## Computed bulk modulus, maximum zone-centre phonon frequency without LO shift, minimum optical phonon frequency and Young's modulus for a set of crystals of space group P2_1

The table below lists the bulk modulus, maximum zone-centre phonon frequency without LO shift, minimum optical phonon frequency and Young's modulus of 12 crystals of space group P2_1, all calculated with MACE-MPA-0 in MACE 0.3.16.

| crystal | bulk modulus (GPa) | max. phonon at Γ, no LO shift (cm⁻¹) | min. optical phonon at Γ (cm⁻¹) | Young's modulus (GPa) |
|---|---|---|---|---|
| CoReSi2 | 234 | 420 | 116 | 308 |
| VCoSi2 | 190 | 433 | 148 | 233 |
| ZrNbNO3 | 176 | 710 | 116 | 213 |
| NbAlO4 | 193 | 798 | 118 | 213 |
| ScNbO4 | 192 | 744 | 110 | 209 |
| HfNbNO3 | 171 | 709 | 94 | 207 |
| VFeSi2 | 159 | 436 | 136 | 204 |
| YTaO4 | 157 | 761 | 98 | 198 |
| Al2NiPt | 173 | 350 | 96 | 191 |
| TiNbNO3 | 166 | 709 | 107 | 190 |
| Ru2SiPb | 145 | 375 | 79 | 143 |
| Zr2TeSO2 | 113 | 475 | 102 | 89 |

On the whole, the Young's modulus follows the bulk modulus, with crystals of higher bulk modulus mostly showing a higher Young's modulus. The trend does not hold for every pair. For Al2NiPt the bulk modulus is 173 GPa, higher than the 159 GPa of VFeSi2, but the Young's modulus of Al2NiPt is 191 GPa, which is lower than the 204 GPa found for VFeSi2.